### Results for crystals that contain platinum: density of states near the Fermi level and Fermi velocity

I have now computed density of states near the Fermi level and Fermi velocity for 7 crystals that contain platinum with PBEsol, running FLEUR MaX-R8.1, and the results are collected in the following table. The mean atomic mass column is taken from the formulas and not from any of the runs.

```
crystal   structure  DOS within 0.2 eV of the Fermi level (states/eV per atom)  mean atomic mass (u)  mean Fermi velocity (×10⁵ m/s)
Ag3Pt    Cu3Au type                                                      0.337                   130                            8.43
Cu3Pt          C2/m                                                      0.367                    96                            6.61
Pt2Mo          Immm                                                      0.597                   162                            5.41
PtSi       wurtzite                                                      0.318                   112                            9.38
CoNiPt2          Cm                                                      1.174                   127                            2.85
LiPt3    Cu3Au type                                                      0.578                   148                            5.17
ZnCd2Pt      P4/mmm                                                      0.368                   121                            9.02
```

Among these results, CoNiPt2 has the lowest Fermi velocity (2.85 ×10⁵ m/s) and PtSi the highest Fermi velocity (9.38 ×10⁵ m/s). I see a general tendency for a higher density of states near the Fermi level to go with a lower Fermi velocity. The trend fails for Pt2Mo and LiPt3. Pt2Mo leads in density of states near the Fermi level, 0.597 states/eV per atom to 0.578 states/eV per atom, and yet its Fermi velocity of 5.41 ×10⁵ m/s is higher than the 5.17 ×10⁵ m/s of LiPt3.